The electron affinity, band gap and ionisation energy given below for 12 films with (010) faces that contain phosphorus come from calculations with HSE06 in VASP. Each structure was first relaxed with r2SCAN, and these calculations started from the result.

```
crystal,crystal structure,film,electron affinity (eV),band gap (eV),ionisation energy (eV)
Al5SbAs2P2(010),Imm2,6.0 Å,4.877,0.392,5.27
OsP2(010),Pnnm,5.9 Å,4.674,0.929,5.60
In5AsP3N(010),Imm2,4.1 Å,4.126,1.240,5.37
AlGaIn2P4(010),Cm,10.0 Å,4.016,1.786,5.80
TaNbP2(010),Pc,9.4 Å,3.862,0.216,4.08
In3SbP2(010),Imm2,12.9 Å,3.839,1.119,4.96
Al3GaIn2As3P3(010),Cm,12.1 Å,3.813,1.856,5.67
MgGeP2(010),Pna2_1,16.3 Å,3.797,2.098,5.89
In3SbAsP(010),Cm,8.9 Å,3.635,1.629,5.26
Al4Sb2AsP(010),Cm,4.1 Å,3.442,2.522,5.96
AlGa3PN3(010),Cm,8.3 Å,3.368,2.296,5.66
AlIn2SbP2(010),Imm2,4.3 Å,3.245,1.644,4.89
```

As a rule, though not in every case, the crystals with a larger electron affinity are those with a smaller band gap. MgGeP2(010) and AlIn2SbP2(010) run against this tendency. Although the electron affinity of MgGeP2(010) is larger, 3.797 eV as against 3.245 eV, its band gap (2.098 eV) is larger than that of AlIn2SbP2(010) (1.644 eV).

The electron affinity is largest for Al5SbAs2P2(010) (4.877 eV) and smallest for AlIn2SbP2(010) (3.245 eV). TaNbP2(010) and MgGeP2(010) have nearly the same electron affinity (3.862 eV and 3.797 eV), yet their band gap differs clearly, 0.216 eV against 2.098 eV.